Each of the 15 point defects in crystals that contain nitrogen in the table was calculated with rSCAN in VASP, and the rows give the resulting change in volume per atom, density of states near the Fermi level and distance to the site's neighbours.

| crystal | crystal structure | defect | change in volume (%) | DOS within 0.4 eV of the Fermi level (states/eV per atom) | mean distance to neighbours (Å) |
|---|---|---|---|---|---|
| Hf3TiCN3 | P4mm | 16.7% Nb | -1.19 | 0.32 | 2.248 |
| Ta2W3CN4 | P-6m2 | O-doped, cell of 40 atoms | -0.42 | 0.36 | 2.240 |
| TiTaNbN3 | P-6m2 | 25% Bi | 7.64 | 0.39 | 2.804 |
| Zr2HfCN2 | P3m1 | 25% P | 3.56 | 0.29 | 2.450 |
| RuMo7N8 | P-3m1 | 14.3% Nb | 1.23 | 0.46 | 2.279 |
| Zr2Hf2TiN5 | R-3m | 20% B | 4.11 | 0.38 | 2.330 |
| Hf4CN3 | R-3m | 16.7% B | 2.59 | 0.26 | 2.324 |
| ZrTiVN3 | P3m1 | 16.7% Cl | 11.27 | 0.54 | 2.701 |
| Hf3TiN4 | R-3m | 25% C | 2.16 | 0.29 | 2.256 |
| ZrHfN2 | P-6m2 | 25% Se | 15.80 | 0.41 | 2.751 |
| ZrHf5N6 | P-6m2 | 20% W | -2.25 | 0.31 | 2.190 |
| ZrN | rock salt | 12.5% V | -2.29 | 0.28 | 2.252 |
| Zr3MoN4 | P-6m2 | Hf-doped, cell of 32 atoms | -0.28 | 0.50 | 2.235 |
| ZrV2CN2 | P3m1 | 25% S | 9.20 | 0.63 | 2.597 |
| Hf4TiN5 | R-3m | 20% C | 1.54 | 0.29 | 2.207 |

The distance to the site's neighbours and the change in volume per atom move mostly in the same direction: a larger distance to the site's neighbours usually goes with a larger change in volume per atom. The tendency does not hold for ZrN with 12.5% V compared with Hf4TiN5 with 20% C. With 2.252 Å its distance to the site's neighbours is larger than the 2.207 Å of Hf4TiN5 with 20% C, while its change in volume per atom of -2.29 % is smaller than 1.54 %. In the change in volume per atom column, the top value is found for ZrHfN2 with 25% Se and the bottom value for ZrN with 12.5% V, 15.80 % and -2.29 % respectively.